## Minimum direct gaps for crystals of three elements

I computed minimum direct gaps for 12 crystals of three elements with r2SCAN+rVV10, using VASP. The results are in the table. Before computing the values, I relaxed the structures with PBEsol. The mean atomic mass is not computed. I derived it from the formula.

| crystal | minimum direct gap (eV) | mean atomic mass (u) |
|---|---|---|
| Zn4S3O (P3m1) | 1.22 | 46.7 |
| HfMoO5 (I4mm) | 1.30 | 50.6 |
| Ga3InN4 (Cm) | 1.35 | 47.5 |
| GeTeO4 (Cmmm) | 1.91 | 44.0 |
| Si6GeC5 (R3) | 1.98 | 25.1 |
| HfSiO4 (Cmmm) | 2.41 | 45.1 |
| ScNbO4 (P-4m2) | 2.61 | 33.6 |
| ScGaO3 (P6_3/mmc) | 2.75 | 32.5 |
| HfTiO4 (P-4m2) | 2.81 | 48.4 |
| YScO3 (P3m1) | 4.55 | 36.4 |
| Si3GeO8 (P-4) | 5.75 | 23.7 |
| BPO4 (P1) | 6.20 | 17.6 |

Of all entries, BPO4 has the largest minimum direct gap (6.20 eV) and Zn4S3O the smallest (1.22 eV). A larger minimum direct gap tends to go with a lower mean atomic mass, though not in every case. One exception: HfTiO4 has a larger minimum direct gap than GeTeO4, 2.81 eV against 1.91 eV, but its mean atomic mass is higher, 48.4 u against 44.0 u.